### Calculated mean nearest-neighbour distance, density, band gap and density of states near the Fermi level of crystals of space group R32

The table lists the mean nearest-neighbour distance, density, band gap and density of states near the Fermi level of 8 crystals of space group R32, calculated with PBE in VASP.

| crystal | mean nearest-neighbour distance (Å) | density (g/cm³) | band gap (eV) | DOS within 0.2 eV of the Fermi level (states/eV per atom) |
|---|---|---|---|---|
| Zr3Mo3Bi2 | 2.79 | 10.2 | 0.00 | 0.6 |
| Pb5As | 3.44 | 10.4 | 0.00 | 0.6 |
| SrNbAl2O6 | 1.97 | 5.2 | 0.00 | 0.5 |
| BaHfTi2O6 | 2.04 | 6.7 | 0.00 | 0.4 |
| Ti3Al2W3 | 2.57 | 9.8 | 0.00 | 1.1 |
| Ta3Al2W3 | 2.62 | 14.5 | 0.00 | 0.9 |
| Ta3Nb3Pb2 | 2.77 | 13.2 | 0.00 | 1.1 |
| Li5Sb | 2.88 | 2.4 | 0.00 | 0.4 |

Ta3Al2W3 has the highest density in the table, at 14.5 g/cm³, and Li5Sb the lowest, at 2.4 g/cm³. Ordered by density of states near the Fermi level, the crystals fall roughly into the same order of density. Ti3Al2W3 is an exception: its density of states near the Fermi level is higher than that of Pb5As (1.1 states/eV per atom against 0.6 states/eV per atom), yet its density is lower (9.8 g/cm³ against 10.4 g/cm³). Densities from PBE are usually slightly too low, as its volumes are slightly larger than measured.